I ran PBE0@PBE calculations in GPAW 26.7.0 for 10 films that contain gallium, and the table collects the resulting ionisation energy and band gap. For the structures themselves, a relaxation with PBE was done first, and these calculations start from it.

```
crystal         crystal structure    film  ionisation energy (eV)  band gap (eV)
TaGaC2(11-20)                 R3m   8.6 Å                   5.045            2.0
BaLaGaO4(100)                I4mm   6.0 Å                   5.392            3.2
GaAlSb2(11-20)               P3m1   8.8 Å                   5.534            2.1
GaAs(10-10)              wurtzite  17.5 Å                   5.576            1.9
GaP(0001)                    R-3m   6.4 Å                   5.686            3.3
Ga2AsP(11-20)                 R3m   4.0 Å                   6.187            3.2
AlGa4P5(100)                 Imm2   3.9 Å                   6.521            3.4
GaN(10-10)               wurtzite  11.2 Å                   6.891            3.3
AlGaO3(0001)                  R-3   8.9 Å                   8.238            6.0
AlGaWO6(100)              P-42_1m   6.9 Å                   9.412            4.6
```

Crystals with a larger band gap tend to have a higher ionisation energy as well, though this is a tendency rather than a strict rule. The trend does not hold everywhere. BaLaGaO4(100) has a larger band gap than GaAs(10-10) (3.2 eV vs. 1.9 eV), and still its ionisation energy (5.392 eV) is lower than that of GaAs(10-10) (5.576 eV).